**Volume per atom and lattice parameter c computed for crystals of space group R3m that contain chlorine**

We calculate the volume per atom and lattice parameter c of 7 crystals of space group R3m that contain chlorine with vdW-DF-cx in SIESTA 5.4.2, and the following table reports the results. The column of mean atomic masses follows from the formulas and owes nothing to the calculations.

\begin{tabular}{lrrr}
\hline
crystal & volume per atom (Å³) & c (Å) & mean atomic mass (u) \\
\hline
AlInPCl & 23.3 & 23.95 & 52 \\
Cd2PCl & 27.8 & 20.52 & 73 \\
LiAgCl2 & 23.9 & 20.41 & 46 \\
AlAuPCl & 19.4 & 19.74 & 73 \\
AlCuNCl & 15.6 & 18.62 & 35 \\
AlAgNCl & 19.5 & 18.62 & 46 \\
AlAuNCl & 19.2 & 18.49 & 68 \\
\hline
\end{tabular}

- The lattice parameter c and the volume per atom largely move together: where the lattice parameter c is larger, the volume per atom is usually larger too.
- One exception concerns AlInPCl and Cd2PCl: AlInPCl has the larger lattice parameter c, 23.95 Å compared with 20.52 Å, but its volume per atom, 23.3 Å³, is smaller than the 27.8 Å³ of Cd2PCl.
- For the lattice parameter c, AlInPCl marks the upper end of the table at 23.95 Å, and AlAuNCl marks the lower end at 18.49 Å.
- The 3 crystals that contain nitrogen have a mean lattice parameter c of 18.58 Å, the others one of 21.16 Å.

Not every crystal in this set is known to be makeable, since calculations of this kind do not decide the question. Some exist only on paper.